Crystals of space group Cm, with volume per atom and density

Listed: volume per atom and density of 8 crystals of space group Cm, computed with r2SCAN in the unnamed code.

| crystal | volume per atom (Å³) | density (g/cm³) |
|---|---|---|
| CaMg3Se4 | 28.4 | 3.14 |
| Al3InAsP3 | 22.3 | 3.39 |
| Mg2ZnCdO4 | 12.9 | 4.68 |
| KLi3Tl2I3Br3 | 31.5 | 4.78 |
| In2SiGeO7 | 12.5 | 5.36 |
| Ga6Sb5P | 27.3 | 5.37 |
| Ba3SrCaO5 | 19.0 | 5.43 |
| ZnCdHg4Te6 | 34.2 | 7.07 |

ZnCdHg4Te6 has the highest density in the table, at 7.07 g/cm³. CaMg3Se4 has the lowest, at 3.14 g/cm³. In this table, the density does not follow the volume per atom in any clear way. Density is the mean atomic mass divided by the volume per atom. With mass in u and volume in Å³, the quotient is multiplied by 1.6605 to give g/cm³.